# Computed distance to the site's neighbours, density of states near the Fermi level and change in volume per atom for lead-doped crystals that contain nitrogen

Below are r2SCAN values of distance to the site's neighbours, density of states near the Fermi level and change in volume per atom for 11 lead-doped crystals that contain nitrogen, all calculated with VASP.

| crystal | crystal structure | defect | mean distance to neighbours (Å) | DOS within 0.4 eV of the Fermi level (states/eV per atom) | change in volume (%) |
|---|---|---|---|---|---|
| HfTi2N3 | I4/mmm | Pb-doped, cell of 30 atoms | 2.3955 | 0.367 | 3.910 |
| HfTiN2 | Cmmm | Pb-doped, cell of 24 atoms | 2.4207 | 0.362 | 5.910 |
| ZrTiN2 | R-3m | Pb-doped, cell of 28 atoms | 2.4339 | 0.360 | 5.160 |
| Ti5C2N3 | C2/m | Pb-doped, cell of 30 atoms | 2.2839 | 0.352 | 3.579 |
| HfTi2CN2 | Imm2 | Pb-doped, cell of 30 atoms | 2.3650 | 0.337 | 4.065 |
| Zr3HfTiN5 | R3m | Pb-doped, cell of 40 atoms | 2.4464 | 0.314 | 2.569 |
| ZrTiCN | P4/mmm | Pb-doped, cell of 32 atoms | 2.4959 | 0.302 | 3.776 |
| Zr2HfN3 | P-3m1 | Pb-doped, cell of 24 atoms | 2.4777 | 0.278 | 3.602 |
| HfTa2Nb3N6 | Amm2 | Pb-doped, cell of 24 atoms | 2.4519 | 0.278 | 4.006 |
| Zr2Hf2C3N | R-3m | Pb-doped, cell of 32 atoms | 2.4644 | 0.186 | 2.251 |
| TaBiSN2 | P-6m2 | Pb-doped, cell of 30 atoms | 2.5166 | 0.168 | 0.389 |

A larger distance to the site's neighbours mostly goes with a lower density of states near the Fermi level, though not in every case. The trend does not hold for Pb-doped HfTi2N3 and Pb-doped Ti5C2N3, among others: Pb-doped HfTi2N3 has the larger distance to the site's neighbours of the two (2.3955 Å against 2.2839 Å) but a higher density of states near the Fermi level (0.367 states/eV per atom against 0.352 states/eV per atom).